### Results for films with (111) faces: minimum direct gap, surface energy and electron affinity

For 6 films with (111) faces, minimum direct gap, surface energy and electron affinity were calculated with PBEsol in CP2K 2026.2 and are tabulated below.

| crystal | crystal structure | film | minimum direct gap (eV) | surface energy (J/m²) | electron affinity (eV) |
|---|---|---|---|---|---|
| Cu2O(111) | Pn-3m | 7.4 Å | 0.55 | 0.918 | 4.5 |
| Ca2Si(111) | antifluorite | 4.1 Å | 1.17 | 0.539 | 1.9 |
| Rb2PdCl6(111) | Fm-3m | 17.1 Å | 1.19 | 0.100 | 5.4 |
| CaCl2(111) | fluorite | 11.5 Å | 5.13 | 0.229 | 2.4 |
| BaCl2(111) | fluorite | 8.4 Å | 5.44 | 0.215 | 1.8 |
| SrF2(111) | fluorite | 13.3 Å | 6.61 | 0.409 | 1.2 |

Values of minimum direct gap run from 0.55 eV (Cu2O(111)) up to 6.61 eV (SrF2(111)). A larger electron affinity mostly goes with a smaller minimum direct gap. One case against the tendency is Rb2PdCl6(111) versus Cu2O(111): electron affinity 5.4 eV against 4.5 eV, but minimum direct gap 1.19 eV against 0.55 eV, so the minimum direct gap of Rb2PdCl6(111) is larger.